Calculations with MS2, carried out in GPAW, provide the band gaps of the 8 crystals that contain niobium listed in the table below. Prior to these calculations, the crystal structures were relaxed with PBEsol. The mean atomic mass requires no calculation. It is obtained from the formula of each crystal.

```
crystal	mean atomic mass (u)	band gap (eV)
NaLiNb2O6 (R3)	31	3.4
LaNbO4 (P-4m2)	49	1.7
NbCu3Te4 (P-43m)	99	1.0
TaNbSe5 (Pmm2)	96	0.5
TaNbGe2 (Pmm2)	105	0.0
NbSiC2 (P3m1)	36	0.0
Nb2VB6 (R-3m)	34	0.0
NbP (WC type)	62	0.0
```

Within this table, the mean atomic mass and the band gap show no clear relation to each other.